**Point defects in crystals that contain silicon: defect formation energy and gap between filled and empty levels**

Below are defect formation energy and gap between filled and empty levels of 11 point defects in crystals that contain silicon. All values were calculated with r2SCAN using the unnamed plane-wave code.

| crystal | crystal structure | defect | defect formation energy (eV) | gap between filled and empty levels (eV) |
|---|---|---|---|---|
| WSi2 | P6_222 | F interstitial, cell of 28 atoms | 2.8 | 0.00 |
| MgSiO3 | R3c | Si-on-Mg antisite, cell of 40 atoms | 6.6 | 2.79 |
| BaSi2 | P4_332 | Ag interstitial, cell of 49 atoms | 2.5 | 0.00 |
| SiC | C2/m | Si vacancy (3-fold site), cell of 47 atoms | 3.1 | 0.05 |
| Si2GeO6 | C2 | Ge-on-Si antisite, cell of 36 atoms | 3.8 | 5.33 |
| SiGe4Sn3 | Cm | Sn vacancy (site 2 of 3), cell of 31 atoms | 2.0 | 0.00 |
| Sr3CaSi8 | R32 | Si vacancy (site 1 of 2), cell of 23 atoms | 1.2 | 0.00 |
| YScSi2O7 | C2 | O interstitial, cell of 34 atoms | 1.8 | 4.66 |
| SiGe | R-3m | Ge-on-Si antisite, cell of 64 atoms | 0.0 | 0.63 |
| MoSi2 | P6_222 | Li interstitial, cell of 28 atoms | 4.9 | 0.00 |
| WMo2Si6 | C222 | W vacancy, cell of 35 atoms | 2.7 | 0.00 |

Defect formation energy and gap between filled and empty levels look unrelated across these entries. Of all entries, the Si-on-Mg antisite in MgSiO3 reaches the highest defect formation energy (6.6 eV), while the Ge-on-Si antisite in SiGe has the lowest (0.0 eV). 3 entries contain oxygen. Their defect formation energy averages 4.1 eV, compared with 2.4 eV for the others.

Energies are given for neutral defects, with atoms exchanged with the pure elements.